The following 7 crystals that contain beryllium were calculated with SOGGA, using VASP. For each crystal the table shows the band gap, mean nearest-neighbour distance and density.

\begin{tabular}{lrrr}
\hline
crystal & band gap (eV) & mean nearest-neighbour distance (Å) & density (g/cm³) \\
\hline
Zn3BeSeS3 (R3m) & 2.4 & 2.209 & 4.3 \\
BeSe (zinc blende) & 2.3 & 2.217 & 4.4 \\
Zn2BeSeS2 (I-4m2) & 2.4 & 2.245 & 4.3 \\
BeO (P4\_2/mnm) & 7.0 & 1.617 & 2.9 \\
MgBe3Se4 (P-43m) & 2.5 & 2.286 & 4.0 \\
Mg3BeSe4 (P-43m) & 2.6 & 2.374 & 3.5 \\
MgBeSe2 (P-4m2) & 2.6 & 2.333 & 3.8 \\
\hline
\end{tabular}

BeO has the largest band gap in the table (7.0 eV), and BeSe the smallest (2.3 eV). The band gap and the density tend to move in opposite directions here: a larger band gap usually comes with a lower density.